Density and volume per atom for crystals of space group C2/m: calculated values

We computed density and volume per atom with SevenNet-l3i5 in SevenNet for 14 crystals of space group C2/m, and the table gives the results.

```
crystal     density (g/cm³)  volume per atom (Å³)
LiFeS2O8                2.9                12.214
Sc4PClO4                3.1                16.546
Cu2P2O7                 3.9                11.603
NbAlO4                  4.2                12.231
GeO2                    5.1                11.309
Sc3InN4                 5.3                11.925
Cd4SeS3                 6.0                21.603
Ti2TaNb2N5              8.5                10.406
W2MoSi6                 8.5                13.675
HfCoNiSi2               8.7                13.514
TiIr3O8                 9.5                10.970
Ta2As3                 10.2                19.103
HfTa2NbC4              12.2                11.595
Au3Pd                  16.6                17.402
```

The largest volume per atom in the table belongs to Cd4SeS3 (21.603 Å³), the smallest to Ti2TaNb2N5 (10.406 Å³). The density and the volume per atom appear to vary independently across this table. A useful relation: density equals mean atomic mass over volume per atom. If the mass is in u and the volume in Å³, the factor 1.6605 converts the ratio to g/cm³. Taking the 3 crystals that contain niobium on their own gives a mean volume per atom of 11.411 Å³, against 14.533 Å³ for the others.

These calculations say nothing about whether every crystal here can actually be made. Some are known only on paper.